Density of states near the Fermi level, elastic constant C44, Young's modulus and transverse speed of sound of crystals of space group Fm-3m from calculation

Calculations with HSE06 in the unnamed code provided the density of states near the Fermi level, elastic constant C44, Young's modulus and transverse speed of sound of the 10 crystals of space group Fm-3m listed here.

| crystal | DOS within 0.2 eV of the Fermi level (states/eV per atom) | C44 (GPa) | Young's modulus (GPa) | transverse speed of sound (km/s) |
|---|---|---|---|---|
| KBaV2O6 | 0.18 | 149.0 | 327.1 | 4.91 |
| Mg2Sc6N | 0.54 | 66.7 | 118.8 | 4.14 |
| Mg2Sc6O | 0.70 | 63.6 | 111.7 | 3.96 |
| KBaTa2O6 | 0.15 | 99.1 | 298.6 | 3.85 |
| TiRh7 | 0.82 | 212.6 | 424.3 | 3.81 |
| Ba2TiTaO6 | 0.19 | 106.0 | 266.4 | 3.74 |
| NbMo3 | 0.42 | 88.2 | 301.1 | 3.40 |
| Zn2Ni6C | 0.10 | 109.8 | 221.7 | 3.13 |
| TiPd7 | 0.61 | 102.8 | 176.2 | 2.44 |
| In2Ni6C | 0.45 | 51.9 | 116.8 | 2.13 |

- For these crystals, the density of states near the Fermi level and the Young's modulus appear unrelated.
- Of the crystals listed, TiRh7 has the highest density of states near the Fermi level (0.82 states/eV per atom) and Zn2Ni6C the lowest (0.10 states/eV per atom).
- Of the crystals in the table, 3 contain barium. Their mean density of states near the Fermi level is 0.17 states/eV per atom, while the others average 0.52 states/eV per atom.